**Record of defect formation energy and maximum shift of a host atom for aluminium vacancies**

For 9 aluminium vacancies, the defect formation energy and maximum shift of a host atom were calculated with PET-OMat-S using UPET. The results are tabulated below.

| crystal | crystal structure | defect | defect formation energy (eV) | max. shift of a host atom (Å) |
|---|---|---|---|---|
| Ta3Al5 | Pmmm | Al vacancy (site 2 of 4), cell of 31 atoms | 1.6 | 0.129 |
| AlGa3O6 | R3 | Al vacancy, cell of 39 atoms | 11.7 | 0.248 |
| Ta2NbAl12W | Pmmm | Al vacancy (site 2 of 6), cell of 31 atoms | 1.7 | 0.067 |
| Al4As3P | Amm2 | Al vacancy (next to 4 As), cell of 63 atoms | 3.8 | 0.295 |
| Al5GaP6 | P3m1 | Al vacancy (site 5 of 5), cell of 35 atoms | 4.9 | 0.175 |
| AlBiO3 | R3c | Al vacancy, cell of 39 atoms | 9.8 | 0.433 |
| Al5InN6 | R3 | Al vacancy (site 1 of 3), cell of 23 atoms | 8.9 | 0.391 |
| Al6AsP5 | Pm | Al vacancy (site 2 of 6), cell of 23 atoms | 4.9 | 0.117 |
| AlRu | R-3m | Al vacancy, −1.5% biaxial strain in the (111) plane, cell of 31 atoms | 2.5 | 0.141 |

The table showed a tendency for the defect formation energy to be higher in crystals whose maximum shift of a host atom was larger. One case ran the other way: the Al vacancy in Al5InN6, with the larger maximum shift of a host atom (0.391 Å against 0.248 Å for the Al vacancy in AlGa3O6), had a defect formation energy of 8.9 eV, lower than the 11.7 eV of the Al vacancy in AlGa3O6. For the Al vacancy in AlRu and the Al vacancy in Al6AsP5 the tendency did not hold either. The maximum shift of a host atom was 0.141 Å for the Al vacancy in AlRu and 0.117 Å for the Al vacancy in Al6AsP5, so the maximum shift of a host atom of the Al vacancy in AlRu was larger. The defect formation energy was 2.5 eV for the Al vacancy in AlRu and 4.9 eV for the Al vacancy in Al6AsP5, so the defect formation energy of the Al vacancy in AlRu was lower.